The elastic constant C33, bulk modulus, Poisson's ratio and formation energy of 11 crystals that contain nitrogen were computed with PBEsol. VASP was used for all runs, and the table shows the results.

| crystal | structure | C33 (GPa) | bulk modulus (GPa) | Poisson's ratio | formation energy (eV/atom) |
|---|---|---|---|---|---|
| In2PN | P3m1 | 170 | 86.2 | 0.3399 | 0.060 |
| Al4GaAs3N2 | I-4m2 | 135 | 102.8 | 0.2872 | −0.419 |
| InBAsN | P3m1 | 316 | 120.8 | 0.2718 | −0.097 |
| Al5GaP2N4 | P31m | 269 | 139.1 | 0.2738 | −0.838 |
| GaIn2N3 | P3m1 | 291 | 145.7 | 0.3159 | −0.154 |
| CuAsN2 | I-42d | 237 | 168.1 | 0.3210 | 0.348 |
| Ga2InN3 | P-3m1 | 446 | 208.7 | 0.2589 | −0.027 |
| Nb4AlSiN2 | P-6m2 | 343 | 214.6 | 0.3058 | −0.843 |
| HfVN2 | P4/mmm | 594 | 273.6 | 0.2453 | −1.506 |
| TaMo2C2N | P-3m1 | 485 | 343.1 | 0.3116 | −0.307 |
| TaWN | P4/nmm | 579 | 344.8 | 0.2681 | −0.853 |

In general, a higher elastic constant C33 goes with a higher bulk modulus. Compare InBAsN with CuAsN2. The elastic constant C33 is 316 GPa for InBAsN and 237 GPa for CuAsN2. The bulk modulus is 120.8 GPa for InBAsN and 168.1 GPa for CuAsN2, so it is lower for the crystal with the higher elastic constant C33. At the top of the range in elastic constant C33 is HfVN2, with 594 GPa. At the bottom is Al4GaAs3N2, with 135 GPa.